## Point defects in crystals that contain tin, calculated gap between filled and empty levels and maximum atomic spin moment

The following values of gap between filled and empty levels and maximum atomic spin moment were calculated for 6 point defects in crystals that contain tin with r2SCAN, using VASP.

| crystal | crystal structure | defect | gap between filled and empty levels (eV) | max. spin moment of an atom (μB) |
|---|---|---|---|---|
| Rb2Sn2O3 | R-3m | 25% Bi | 0.000 | 0.2 |
| SnO2 | rutile | 3.12% As | 0.445 | 0.4 |
| MnSnO3 | R-3 | Sn-on-Mn antisite, cell of 40 atoms | 1.219 | 4.5 |
| NiSnF6 | R-3 | Pt-doped, cell of 32 atoms | 2.160 | 1.8 |
| Si3Sn3N8 | P-6 | Ga-doped, cell of 28 atoms | 0.000 | 0.2 |
| SrSnO3 | Pnma | 25% In | 0.000 | 0.1 |

The maximum atomic spin moment is mostly larger where the gap between filled and empty levels is larger, though not in every case. The tendency does not hold for Pt-doped NiSnF6 and the Sn-on-Mn antisite in MnSnO3. Although Pt-doped NiSnF6 has the larger gap between filled and empty levels, 2.160 eV compared with 1.219 eV, its maximum atomic spin moment of 1.8 μB is smaller than the 4.5 μB of the Sn-on-Mn antisite in MnSnO3.